**Carbon vacancies in crystals that contain carbon: maximum shift of a host atom, defect formation energy and density of states near the Fermi level**

We calculated the maximum shift of a host atom, defect formation energy and density of states near the Fermi level of 17 carbon vacancies in crystals that contain carbon with PBEsol, using the unnamed plane-wave code. The values are collected below.

| crystal | crystal structure | defect | max. shift of a host atom (Å) | defect formation energy (eV) | DOS within 0.4 eV of the Fermi level (states/eV per atom) |
|---|---|---|---|---|---|
| HfNbC2 | P4/mmm | C vacancy (next to 4 Hf and 2 Nb), cell of 31 atoms | 0.14 | 1.04 | 0.28 |
| Si4Ge3SnC2 | Cm | C vacancy (next to 2 Si), cell of 29 atoms | 0.73 | 0.60 | 0.17 |
| Nb2Si3C5 | P3m1 | C vacancy (site 1 of 5), cell of 39 atoms | 0.56 | 1.92 | 0.33 |
| Hf4WC5 | R-3m | C vacancy (site 2 of 3), cell of 29 atoms | 0.09 | 1.36 | 0.26 |
| HfTa4C5 | R-3m | C vacancy (site 1 of 3), cell of 39 atoms | 0.07 | 1.21 | 0.31 |
| HfTa2Nb2C5 | Cm | C vacancy (site 1 of 5), cell of 29 atoms | 0.11 | 0.56 | 0.33 |
| Si5C3 | P3m1 | C vacancy (site 2 of 3), cell of 31 atoms | 1.14 | -1.26 | 0.11 |
| ZrHfCO | R3m | C vacancy, cell of 27 atoms | 0.06 | 2.98 | 0.39 |
| Y2CS | R-3m | C vacancy, cell of 27 atoms | 0.13 | 0.50 | 0.20 |
| TiTaNb2C4 | P4mm | C vacancy (next to 5 Nb and 1 Ti), cell of 31 atoms | 0.09 | 0.53 | 0.34 |
| Hf8C5 | R-3m | C vacancy (site 1 of 3), cell of 25 atoms | 0.07 | 3.30 | 0.50 |
| Ta2Nb2C3 | R3m | C vacancy (next to 6 Ta), cell of 27 atoms | 0.06 | 1.66 | 0.42 |
| Nb2C | CdI2 type | C vacancy, −1% biaxial strain in the (0001) plane, cell of 26 atoms | 0.04 | 1.26 | 0.61 |
| LaBC | I4mm | C vacancy, cell of 23 atoms | 1.51 | 0.31 | 0.43 |
| TiVC2 | P4/mmm | C vacancy (next to 4 Ti and 2 V), cell of 31 atoms | 0.15 | 0.38 | 0.39 |
| Cr2GaC | P6_3/mmc | C vacancy, cell of 31 atoms | 0.12 | 0.90 | 0.81 |
| HfTa2NbC4 | C2/m | C vacancy (next to 1 Hf, 2 Nb and 3 Ta), cell of 31 atoms | 0.11 | 0.53 | 0.31 |

The maximum shift of a host atom and the defect formation energy tend to move in opposite directions: where the maximum shift of a host atom is larger, the defect formation energy is usually lower. An exception appears with the C vacancy in Nb2Si3C5, whose maximum shift of a host atom of 0.56 Å exceeds that of the C vacancy in TiTaNb2C4 (0.09 Å). Its defect formation energy, 1.92 eV, is nevertheless higher than that of the C vacancy in TiTaNb2C4, 0.53 eV. Crystals that contain silicon (3 of them) average 0.81 Å in maximum shift of a host atom, compared with 0.20 Å for the remaining entries. The C vacancy in LaBC has the largest maximum shift of a host atom, at 1.51 Å. The C vacancy in Nb2C has the smallest, at 0.04 Å.